# Computed mean nearest-neighbour distance and formation energy for crystals that contain calcium

For 8 crystals that contain calcium we calculated the mean nearest-neighbour distance and formation energy with PET-OMAD-S, using UPET. The results are collected in the table below. Mean atomic masses were computed from the chemical formulae and do not depend on the calculations.

```
crystal,structure,mean atomic mass (u),mean nearest-neighbour distance (Å),formation energy (eV/atom)
Ca5Ga2As6,Pbam,61,2.673,-0.97
Ca3Hg3As2P,P-62m,100,2.875,-0.65
SrCaCd4As4,C2/m,88,2.767,-0.61
CaZn2Ge2,P4/nmm,63,2.619,-0.37
CaInGe,P-62m,76,2.897,-0.49
BaSrCa8,P4/m,55,3.864,0.01
Ca3VN3,Cmcm,30,2.066,-1.16
CaZn3S4,P3m1,46,2.356,-1.03
```

At 3.864 Å, the mean nearest-neighbour distance of BaSrCa8 is the largest in the set. The smallest value, 2.066 Å, belongs to Ca3VN3. In general, the mean nearest-neighbour distance tends to be larger where the formation energy is higher. CaZn2Ge2 and Ca3Hg3As2P depart from this pattern: with −0.37 eV/atom against −0.65 eV/atom, CaZn2Ge2 has the higher formation energy, yet its mean nearest-neighbour distance of 2.619 Å is smaller than the 2.875 Å found for Ca3Hg3As2P.